Films with (100) faces that contain silicon: calculated surface energy, mean nearest-neighbour distance and ionisation energy

This table gathers calculated values of the surface energy, mean nearest-neighbour distance and ionisation energy for 13 films with (100) faces that contain silicon. All of them come from PBEsol calculations run in GPAW 26.7.0.

```
crystal          crystal structure    film  surface energy (J/m²)  mean nearest-neighbour distance (Å)  ionisation energy (eV)
SiGeO4(100)                 Pmn2_1   8.3 Å                  2.316                                 1.76                   6.889
VMnSi2(100)                   P2_1   4.6 Å                  2.313                                 2.22                   4.631
SiGeN2O(100)                  P2_1   9.6 Å                  1.719                                 1.69                   6.820
Si3GeC2(100)                  Imm2   9.4 Å                  1.550                                 1.96                   5.309
Si3C(100)                   Pmn2_1   6.7 Å                  1.428                                 1.85                   4.732
Si2GeC(100)                 Pmn2_1   6.8 Å                  1.250                                 1.98                   4.889
Si3Ge2C(100)                  Imm2   9.0 Å                  1.087                                 2.05                   4.875
HfSiO4(100)                P-42_1m   6.7 Å                  0.898                                 1.71                   7.858
Si2Ge3C(100)                  Imm2   3.6 Å                  0.869                                 2.11                   4.561
Sr2Ca2SiGe(100)             Pmn2_1   7.4 Å                  0.821                                 2.95                   3.039
TiSiO4(100)                   Cmmm  12.5 Å                  0.795                                 1.79                   7.603
SiO2(100)                   Pna2_1   5.1 Å                  0.701                                 1.63                   8.397
NaAlSi(100)                 P4/nmm   8.2 Å                  0.699                                 2.69                   3.335
```

The two properties tend to move in opposite directions: where the mean nearest-neighbour distance is larger, the ionisation energy is usually lower. Not every pair fits the tendency. The mean nearest-neighbour distance of Si2GeC(100) (1.98 Å) is larger than that of Si3C(100) (1.85 Å), but the ionisation energy of Si2GeC(100), 4.889 eV, is higher than the 4.732 eV found for Si3C(100).